The calculations cover 16 films that contain magnesium. They were run with r2SCAN in the unnamed code. The table collects the resulting electron affinity, surface energy and minimum direct gap.

| crystal | crystal structure | film | electron affinity (eV) | surface energy (J/m²) | minimum direct gap (eV) |
|---|---|---|---|---|---|
| Mg2Zn2HgSe5(100) | I-4m2 | 4.1 Å | 3.6 | 0.339 | 2.168 |
| MgBe2As2(11-20) | P-3m1 | 7.5 Å | 3.5 | 0.755 | 1.575 |
| MgTe(10-10) | NiAs type | 18.1 Å | 4.3 | 0.484 | 1.873 |
| SrMg2As2(10-11) | P-3m1 | 13.5 Å | 2.1 | 0.564 | 2.053 |
| MgCdTe2(11-20) | P3m1 | 11.4 Å | 3.4 | 0.296 | 2.401 |
| MgGeP2(010) | Pna2_1 | 12.2 Å | 4.0 | 0.698 | 1.895 |
| Mg2ZnSi3N6(010) | Cm | 13.8 Å | 3.0 | 1.084 | 1.568 |
| Mg2Zn2CdTe5(010) | Imm2 | 4.4 Å | 3.2 | 0.279 | 2.551 |
| CaMg2Sb2(10-11) | P-3m1 | 10.6 Å | 3.9 | 0.813 | 1.421 |
| Mg4ZnO5(010) | Immm | 4.2 Å | 1.9 | 1.036 | 3.232 |
| MgZn2N2(11-20) | P-3m1 | 8.3 Å | 4.4 | 1.846 | 0.385 |
| MgCN2(11-20) | P6_3/mmc | 4.9 Å | 1.9 | 0.898 | 3.340 |
| MgH2(001) | rutile | 4.5 Å | 1.5 | 0.895 | 3.907 |
| MgO(110) | rock salt | 14.9 Å | 2.1 | 2.482 | 2.747 |
| Mg2SnS3(010) | Immm | 5.5 Å | 2.7 | 0.155 | 2.799 |
| MgZnSe2(10-10) | R-3m | 6.6 Å | 4.4 | 0.478 | 1.169 |

Look at the electron affinity and the minimum direct gap side by side. Where the electron affinity is larger, the minimum direct gap is mostly smaller. One exception is Mg2Zn2HgSe5(100) against Mg2ZnSi3N6(010). Mg2Zn2HgSe5(100) has the larger electron affinity (3.6 eV against 3.0 eV). Yet its minimum direct gap is larger: 2.168 eV against 1.568 eV. Mg2Zn2CdTe5(010) and SrMg2As2(10-11) give another counterexample. Here Mg2Zn2CdTe5(010) has a larger electron affinity than SrMg2As2(10-11), at 3.2 eV versus 2.1 eV. But the minimum direct gap of Mg2Zn2CdTe5(010) is larger, at 2.551 eV versus 2.053 eV. The range of the minimum direct gap runs from 0.385 eV for MgZn2N2(11-20) to 3.907 eV for MgH2(001).